### Calculated values of electron affinity, ionisation energy, surface energy and band gap for films with (11-20) faces

This table collects calculated values of electron affinity, ionisation energy, surface energy and band gap for 18 films with (11-20) faces. The calculations used PBE as implemented in VASP 6.6.1.

| crystal | crystal structure | film | electron affinity (eV) | ionisation energy (eV) | surface energy (J/m²) | band gap (eV) |
|---|---|---|---|---|---|---|
| LiNbS3(11-20) | R3c | 12.6 Å | 5.15 | 6.1 | 0.26 | 0.946 |
| Al3Ga2AsP4(11-20) | R3m | 5.9 Å | 5.02 | 5.5 | 0.83 | 0.461 |
| ZnO(11-20) | wurtzite | 8.2 Å | 4.78 | 6.1 | 0.89 | 1.309 |
| ScInO3(11-20) | R3c | 5.5 Å | 4.56 | 6.5 | 1.21 | 1.918 |
| AlIn2As3(11-20) | P3m1 | 6.4 Å | 4.54 | 5.1 | 0.52 | 0.546 |
| AlSb(11-20) | wurtzite | 6.6 Å | 4.46 | 5.0 | 0.51 | 0.575 |
| ZnHgS2(11-20) | P3m1 | 8.0 Å | 4.45 | 5.9 | 0.16 | 1.500 |
| MnCdTe2(11-20) | R3m | 9.2 Å | 4.26 | 4.7 | 0.25 | 0.471 |
| AlGa2AsP2(11-20) | P3m1 | 7.9 Å | 4.10 | 5.3 | 0.70 | 1.245 |
| Al2AsP(11-20) | P3m1 | 9.9 Å | 3.89 | 5.6 | 0.70 | 1.671 |
| ZnCd2S3(11-20) | P3m1 | 4.1 Å | 3.78 | 6.1 | 0.26 | 2.283 |
| GaInBiAs(11-20) | R3m | 4.5 Å | 3.69 | 4.7 | 0.28 | 1.018 |
| MgZn2SeS2(11-20) | P3m1 | 7.9 Å | 3.64 | 6.1 | 0.35 | 2.451 |
| CaZn2As2(11-20) | P-3m1 | 8.4 Å | 3.28 | 4.2 | 0.60 | 0.898 |
| ZnBeSe2(11-20) | P3m1 | 7.7 Å | 3.27 | 5.9 | 0.24 | 2.656 |
| NaYS2(11-20) | R-3m | 4.0 Å | 2.52 | 5.6 | 0.63 | 3.122 |
| KYS2(11-20) | R-3m | 4.1 Å | 2.31 | 5.3 | 0.48 | 3.026 |
| Sr2H3I(11-20) | P-3m1 | 6.4 Å | 1.29 | 3.9 | 0.40 | 2.658 |

The band gap ranges from 0.461 eV for Al3Ga2AsP4(11-20) to 3.122 eV for NaYS2(11-20). As a rule, a larger band gap goes with a smaller electron affinity, though the rule need not hold for every pair.

Compare ScInO3(11-20) with CaZn2As2(11-20). The band gap is 1.918 eV for ScInO3(11-20) and 0.898 eV for CaZn2As2(11-20). The electron affinity, however, is 4.56 eV for ScInO3(11-20) and 3.28 eV for CaZn2As2(11-20), so it is larger for ScInO3(11-20). The comparison of ZnO(11-20) and MnCdTe2(11-20) likewise runs against the tendency. ZnO(11-20) has a band gap of 1.309 eV, which is larger than the 0.471 eV of MnCdTe2(11-20). Its electron affinity of 4.78 eV is nevertheless larger than the 4.26 eV of MnCdTe2(11-20).